For this exercise we calculated the effective electron mass and density of 8 crystals that contain indium with r2SCAN, using VASP, and collected the results in the table.

```
crystal               electron mass (mₑ)  density (g/cm³)
RbIn2MoF6 (Fm-3m)                  0.521              4.4
Sc6GaInN8 (C2)                     0.449              5.2
Sc2Al2InN5 (Immm)                  0.699              5.2
AlGa2In2Sb5 (C222_1)               0.028              5.3
YSc3InN5 (Imm2)                    0.341              5.5
ScIn3N4 (Pc)                       0.179              6.0
In2O3 (Fdd2)                       0.178              7.5
In2O3 (P3_121)                     0.143              7.5
```

Crystals with a higher density mostly have a smaller effective electron mass, although this is a tendency rather than a strict rule. Compare ScIn3N4 with AlGa2In2Sb5. Although ScIn3N4 has the higher density of the two (6.0 g/cm³ against 5.3 g/cm³), its effective electron mass of 0.179 mₑ is larger than the 0.028 mₑ of AlGa2In2Sb5.